## Formation energy, minimum optical phonon frequency and density for a set of crystals of space group P4/mmm

Calculations with PBE, carried out in CP2K, provide the formation energy, minimum optical phonon frequency and density of the 16 crystals of space group P4/mmm listed in the table below. It should be kept in mind that the mean atomic mass follows from the formula and is therefore not an outcome of the calculations.

| crystal | formation energy (eV/atom) | min. optical phonon at Γ (cm⁻¹) | density (g/cm³) | mean atomic mass (u) |
|---|---|---|---|---|
| Cd7Si | 0.144 | 40.2 | 7.558 | 102 |
| CaAg2IN | −0.224 | 52.5 | 6.323 | 79 |
| ZnNi | −0.235 | 212.2 | 8.491 | 62 |
| Ge4Se3S | −0.242 | −127.0 | 5.222 | 70 |
| TaNbRu2 | −0.292 | 106.0 | 12.234 | 119 |
| ZrZn2Al | −0.404 | 70.3 | 6.118 | 62 |
| LiAgSe | −0.452 | −61.3 | 4.418 | 65 |
| AlMoN2 | −0.462 | 147.7 | 6.452 | 38 |
| Ca2CuBiO4 | −1.531 | −187.6 | 5.749 | 52 |
| CaTiTeO2 | −1.915 | −438.6 | 4.478 | 50 |
| LaSc2S4Br | −1.924 | 14.7 | 3.052 | 55 |
| SrZrTeO2 | −2.187 | −194.7 | 5.167 | 68 |
| CaTiSeO2 | −2.287 | −323.8 | 4.082 | 40 |
| Sr2ZrPbO6 | −2.408 | −49.2 | 6.180 | 57 |
| CaTiSO2 | −2.448 | −264.5 | 3.351 | 30 |
| Ba2TiTaO6 | −3.061 | 100.1 | 7.283 | 60 |

The minimum optical phonon frequency ranges from −438.6 cm⁻¹ for CaTiTeO2 to 212.2 cm⁻¹ for ZnNi. In most cases, a higher density is accompanied by a higher minimum optical phonon frequency. The tendency does not hold for SrZrTeO2 and LaSc2S4Br. The density is 5.167 g/cm³ for SrZrTeO2 and 3.052 g/cm³ for LaSc2S4Br, but the minimum optical phonon frequency of SrZrTeO2, −194.7 cm⁻¹, is lower than the 14.7 cm⁻¹ of LaSc2S4Br. Volumes calculated with PBE tend to be slightly larger than measured values, so that the resulting densities are slightly underestimated. Where a frequency in this table is listed as negative, it represents an imaginary mode. Such a mode implies that the structure cannot be stable in its present form.